Density and volume per atom: values for crystals that contain tellurium

The following entries cover 9 crystals that contain tellurium. Their density and volume per atom are calculated values, obtained with rev-vdW-DF2 in VASP. Mean atomic masses are derived from the formulae, not from the calculations.

```
crystal      structure  density (g/cm³)  volume per atom (Å³)  mean atomic mass (u)
Sb2Te3            C2/m             6.43                  32.4                 125.3
In2Te3            C2/m             6.60                  30.8                 122.5
Zr2SnTe6         P-3m1             6.39                  30.8                 118.5
TiMoSnTe6           Cm             6.92                  27.4                 114.2
HfTeS            P-3m1             7.22                  25.9                 112.7
CdSnTeS         Pmn2_1             5.28                  30.7                  97.7
Hg2Si2Te3S3       C2/m             6.19                  25.1                  93.6
Ge2TeSe         Pmc2_1             5.60                  26.1                  88.0
MoTeS            P-3m1             6.61                  21.4                  85.2
```

Of the crystals listed, Sb2Te3 has the largest volume per atom, at 32.4 Å³, and MoTeS the smallest, at 21.4 Å³. Crystals with a larger volume per atom tend to have a higher mean atomic mass as well, although the relation is not strict. One exception is CdSnTeS: its volume per atom of 30.7 Å³ is larger than the 27.4 Å³ of TiMoSnTe6, but its mean atomic mass, 97.7 u, is lower than that of TiMoSnTe6, 114.2 u. Averaged over the 4 crystals that contain sulfur, the volume per atom is 25.8 Å³. The remaining crystals average 29.5 Å³.

Whether every one of these crystals can actually be made is not shown by such calculations. Some are known only on paper.